### Table of formation energy and volume per atom for crystals of four elements

Calculated formation energy and volume per atom are given here for 13 crystals of four elements. The method is PBE+U, and the program is VASP 6.6.1.

<table>
<tr><th>crystal</th><th>structure</th><th>formation energy (eV/atom)</th><th>volume per atom (Å³)</th></tr>
<tr><td>Li4V3Co3O12</td><td>F222</td><td>-2.02</td><td>9.6</td></tr>
<tr><td>NaV3Fe4O12</td><td>P-1</td><td>-1.96</td><td>10.5</td></tr>
<tr><td>MnCr2Al3O9</td><td>P2_1</td><td>-2.58</td><td>10.6</td></tr>
<tr><td>FeNiAg2O4</td><td>C2/c</td><td>-0.89</td><td>11.5</td></tr>
<tr><td>Sr2LuCr3O8</td><td>P4/mmm</td><td>-2.83</td><td>12.6</td></tr>
<tr><td>GdMn2Co9Ni</td><td>Imm2</td><td>-0.02</td><td>12.6</td></tr>
<tr><td>YFeGe2O7</td><td>C2/m</td><td>-2.49</td><td>12.8</td></tr>
<tr><td>K2MgCoF6</td><td>P4/mmm</td><td>-3.11</td><td>13.6</td></tr>
<tr><td>FeWO3F2</td><td>Cmcm</td><td>-2.34</td><td>13.8</td></tr>
<tr><td>KMnCoF6</td><td>Imma</td><td>-2.73</td><td>15.9</td></tr>
<tr><td>Rb3Cr2O2F7</td><td>C2/c</td><td>-2.71</td><td>17.3</td></tr>
<tr><td>KMnSbO4</td><td>R-3</td><td>-1.94</td><td>18.4</td></tr>
<tr><td>Li9Nd7Gd4Pd4</td><td>Cmmm</td><td>-0.16</td><td>25.9</td></tr>
</table>

No clear link between the formation energy and the volume per atom appears in these data. The crystals NaV3Fe4O12 and KMnSbO4 have nearly the same formation energy, -1.96 eV/atom and -1.94 eV/atom. Their volume per atom differs clearly, with 10.5 Å³ for NaV3Fe4O12 and 18.4 Å³ for KMnSbO4. In the table, 4 crystals contain fluorine. Their mean formation energy is -2.72 eV/atom, against -1.65 eV/atom for the rest. Of the crystals in the table, GdMn2Co9Ni has the highest formation energy, at -0.02 eV/atom. The lowest formation energy belongs to K2MgCoF6, at -3.11 eV/atom.